Below are Poisson's ratio, Young's modulus and transverse speed of sound of 7 crystals of four elements, all computed with PET-OMat-S in UPET.

| crystal | structure | Poisson's ratio | Young's modulus (GPa) | transverse speed of sound (km/s) |
|---|---|---|---|---|
| CdAuPdPt | P2/m | 0.3768 | 106.24 | 1.6 |
| Zn2CdC3N6 | C2/m | 0.3635 | 77.94 | 2.6 |
| FeCoCuPd | Pmmm | 0.3214 | 172.83 | 2.6 |
| GaSb2AsP2 | Cm | 0.2598 | 27.26 | 1.6 |
| NbVCN | Pmm2 | 0.2487 | 461.81 | 5.2 |
| ZrTiSi2Ge2 | P2 | 0.2154 | 198.19 | 3.8 |
| TaNb7C2N2 | Pm | 0.3205 | 234.35 | 3.2 |

The 3 entries that contain carbon average 3.7 km/s in transverse speed of sound, against 2.4 km/s for all other entries. By and large, the crystals with the higher Young's modulus are also those with the higher transverse speed of sound. Compare CdAuPdPt with Zn2CdC3N6. With 106.24 GPa, CdAuPdPt has the higher Young's modulus (against 77.94 GPa), yet its transverse speed of sound of 1.6 km/s is lower than the 2.6 km/s of Zn2CdC3N6.